For 9 crystals of two elements, the maximum zone-centre phonon frequency without LO shift, mean nearest-neighbour distance and minimum optical phonon frequency were calculated with r2SCAN+D3(BJ) using VASP, and the results are given below.

```
crystal,"max. phonon at Γ, no LO shift (cm⁻¹)",mean nearest-neighbour distance (Å),min. optical phonon at Γ (cm⁻¹)
BiSb7 (R3m),156.7,2.926,41.35
InSe (P-6m2),229.1,2.644,17.25
NbSe2 (R3m),284.8,2.596,134.56
TiSe2 (R3m),311.4,2.566,88.46
MoSe2 (R3m),353.8,2.526,170.78
PtSe2 (CdI2 type),228.2,2.514,176.20
SnS2 (P4_2/nmc),396.4,2.414,37.56
SnO (P4/nmm),478.6,2.221,116.82
BS (P-3m1),1049.2,1.820,210.91
```

Crystals with a larger mean nearest-neighbour distance mostly have a lower maximum zone-centre phonon frequency without LO shift. An exception is NbSe2, whose mean nearest-neighbour distance of 2.596 Å is larger than that of PtSe2 (2.514 Å), while its maximum zone-centre phonon frequency without LO shift, 284.8 cm⁻¹, is higher than that of PtSe2, 228.2 cm⁻¹. The largest mean nearest-neighbour distance belongs to BiSb7, at 2.926 Å, while BS has the smallest, at 1.820 Å.